### Table of crystals of three elements with their computed formation energies

For 13 crystals of three elements we calculated the formation energies with PBEsol in Quantum ESPRESSO, and the table collects the results. Keep in mind that the mean atomic mass comes from the formula, not from the calculations.

<table>
<tr><th>crystal</th><th>structure</th><th>mean atomic mass (u)</th><th>formation energy (eV/atom)</th></tr>
<tr><td>CrAl2B2</td><td>Imm2</td><td>25.52</td><td>0.085</td></tr>
<tr><td>ZnAl3C3</td><td>R3m</td><td>26.05</td><td>0.198</td></tr>
<tr><td>MgMn4S6</td><td>R-3</td><td>39.67</td><td>-0.734</td></tr>
<tr><td>MgCdO2</td><td>Pmmn</td><td>42.18</td><td>-1.863</td></tr>
<tr><td>TaAlO4</td><td>I4_1md</td><td>45.32</td><td>-2.989</td></tr>
<tr><td>KInS2</td><td>R-3m</td><td>54.51</td><td>-0.950</td></tr>
<tr><td>Al5SbAs4</td><td>R3m</td><td>55.64</td><td>-0.349</td></tr>
<tr><td>Zr2CrN</td><td>P6_3/mmc</td><td>62.11</td><td>-0.683</td></tr>
<tr><td>GaCuAg</td><td>I4mm</td><td>80.38</td><td>-0.027</td></tr>
<tr><td>SrCa2Sb2</td><td>P-3m1</td><td>82.26</td><td>-1.044</td></tr>
<tr><td>K2HgAs</td><td>P6_3/mmc</td><td>88.43</td><td>-0.239</td></tr>
<tr><td>Ba2CuSe3</td><td>P-6</td><td>95.85</td><td>-0.996</td></tr>
<tr><td>HfGe2Sn</td><td>R3m</td><td>110.61</td><td>-0.073</td></tr>
</table>

Of all the crystals here, ZnAl3C3 has the highest formation energy, at 0.198 eV/atom, and TaAlO4 has the lowest, at -2.989 eV/atom. Knowing the mean atomic mass of a crystal here doesn't let you guess its formation energy. There is no clear pattern between them.